# Maximum gap near the Fermi level and maximum atomic spin moment computed for point defects in crystals that contain nitrogen

For 11 point defects in crystals that contain nitrogen we compute the maximum gap near the Fermi level and maximum atomic spin moment with PBE+D3, using CP2K, and collect the results in the table below. All structures enter these calculations after a prior relaxation with PBEsol.

| crystal | crystal structure | defect | max. gap near the Fermi level (eV) | max. spin moment of an atom (μB) |
|---|---|---|---|---|
| Si3N4 | P6_3/m | Si vacancy, cell of 27 atoms | 3.29 | 1.0 |
| MgSiN2 | I-42d | Mg vacancy, cell of 31 atoms | 2.49 | 0.5 |
| AlBN2 | Pmc2_1 | 25% Hg | 2.47 | 0.3 |
| Li4NF | I4_1/a | F interstitial, cell of 25 atoms | 2.28 | 0.4 |
| GaAlN2 | C222 | Al vacancy, −1.5% biaxial strain in the (110) plane, cell of 31 atoms | 1.98 | 0.7 |
| SrSi6N8 | Imm2 | 12.5% C | 1.81 | 0.8 |
| GaAl3N4 | P-43m | 25% C | 1.75 | 0.6 |
| La3Al3N2O6 | Cm | Al vacancy (4-fold site), cell of 27 atoms | 1.66 | 1.3 |
| Si3Ge3N8 | R-3m | 12.5% C | 1.16 | 0.5 |
| InAlN2 | P3m1 | N interstitial, cell of 37 atoms | 0.57 | 0.4 |
| GaInN2 | Cm | N interstitial, cell of 37 atoms | 0.40 | 0.5 |

We find no clear connection between the maximum atomic spin moment and the maximum gap near the Fermi level of these crystals. The maximum gap near the Fermi level spans a range from 0.40 eV for the N interstitial in GaInN2 to 3.29 eV for the Si vacancy in Si3N4.